Calculations with LAK in VASP have given us the mean nearest-neighbour distance and minimum direct gap of 7 crystals with the rock-salt structure that contain nitrogen, which are set out in the table below.

```
crystal	mean nearest-neighbour distance (Å)	minimum direct gap (eV)
AlN	2.0194	6.951
GaN	2.1257	3.446
ScN	2.2651	1.542
InN	2.3537	1.284
LuN	2.3811	1.486
YN	2.4692	1.238
LaN	2.6759	0.521
```

The mean nearest-neighbour distance ranges from 2.0194 Å for AlN up to 2.6759 Å for LaN. On the whole, crystals with a larger mean nearest-neighbour distance tend to have a smaller minimum direct gap, although the trend is not without exceptions. This tendency does not hold everywhere. LuN has a larger mean nearest-neighbour distance than InN (2.3811 Å against 2.3537 Å), yet its minimum direct gap of 1.486 eV is larger than the 1.284 eV of InN. The values ScN 2.2651 Å, YN 2.4692 Å, LaN 2.6759 Å show the mean nearest-neighbour distance rising with every step down the group of the one element that changes.